# Minimum optical phonon frequency, volume per atom and maximum zone-centre phonon frequency without LO shift of crystals of space group Immm, calculated values

The table lists the minimum optical phonon frequency, volume per atom and maximum zone-centre phonon frequency without LO shift of 12 crystals of space group Immm, calculated with SevenNet-0 in SevenNet. The mean atomic mass is not a calculated result but follows directly from the chemical formula.

```
crystal     min. optical phonon at Γ (cm⁻¹)  mean atomic mass (u)  volume per atom (Å³)  max. phonon at Γ, no LO shift (cm⁻¹)
Sr2PbO3                             -167.71                    72                  18.4                                   453
Ca2MgF6                              -75.70                    24                  12.7                                   383
Sc3In2N5                             110.84                    43                  12.1                                   534
Zr4NbN5                              -98.42                    53                  12.1                                   446
ZrHf2Nb2N5                          -159.92                    70                  11.7                                   522
YGa2N3                              -221.13                    45                  11.5                                   537
Fe2NiCu2                              76.81                    59                  11.4                                   222
Hf2Nb2WN5                           -201.24                    80                  11.2                                   616
ZrHf2O6                               85.73                    60                  11.0                                   634
Hf2TiO6                              -87.73                    56                  10.4                                   658
ZrSi2SnO8                             63.83                    33                  10.4                                   857
HfTi4N5                              111.60                    44                  10.1                                   563
```

Volume per atom and maximum zone-centre phonon frequency without LO shift broadly run against each other in this set, with a larger volume per atom usually matched by a lower maximum zone-centre phonon frequency without LO shift. The tendency does not hold for Sc3In2N5 compared with Fe2NiCu2. Although the volume per atom of Sc3In2N5 is larger, 12.1 Å³ as opposed to 11.4 Å³, its maximum zone-centre phonon frequency without LO shift of 534 cm⁻¹ is higher than the 222 cm⁻¹ of Fe2NiCu2.

Imaginary phonon frequencies appear in the table as negative values. When one occurs, the structure cannot be regarded as stable in this form.